Calculated formation energy and volume per atom of crystals that contain gallium

The table below lists the formation energy and volume per atom of 13 crystals that contain gallium, all calculated with PBE in VASP 6.6.1.

```
crystal	structure	formation energy (eV/atom)	volume per atom (Å³)
GaIn2BBi4	P3m1	0.37	33.5
AlGaIn2Sb4	Pm	-0.11	33.2
AlGa3Sb3As	Amm2	-0.20	28.4
Ga4In2As3P3	P3m1	-0.27	24.2
Ga3InSbP3	Pmm2	-0.26	24.1
Pr3GaCo5	Imma	0.01	18.7
MgGa4Co	I4/mcm	-0.14	16.8
Tm2Ga9Co3	Cmcm	-0.47	15.7
YCr6Al2Ga4	Immm	-0.11	14.7
Ti6Al8Ga8Fe7	Fm-3m	-0.29	14.5
AlGaN2O8	C2	-0.78	11.1
Al3Ga4InO12	R3	-2.19	10.0
Al3GaO6	Pm	-2.60	9.7
```

As a rule, though not without exceptions, the crystals whose formation energy is higher are also those whose volume per atom is larger. A case that does not fit is that of YCr6Al2Ga4 and Ga4In2As3P3. The formation energy is -0.11 eV/atom for YCr6Al2Ga4 and -0.27 eV/atom for Ga4In2As3P3, and the volume per atom is 14.7 Å³ and 24.2 Å³, so the crystal with the higher formation energy here has the smaller volume per atom. The same kind of departure appears when Pr3GaCo5 is compared with AlGa3Sb3As. At 0.01 eV/atom, the formation energy of Pr3GaCo5 is higher than that of AlGa3Sb3As, which is -0.20 eV/atom, but the volume per atom of Pr3GaCo5, at 18.7 Å³, is smaller than the value of 28.4 Å³ for AlGa3Sb3As. The mean formation energy is -1.86 eV/atom among the 3 crystals that contain oxygen and -0.15 eV/atom among those that do not. The values of formation energy span the interval between Al3GaO6, at -2.60 eV/atom, and GaIn2BBi4, at 0.37 eV/atom.

PBE usually gives volumes slightly larger than measured ones, and so densities that are slightly too low.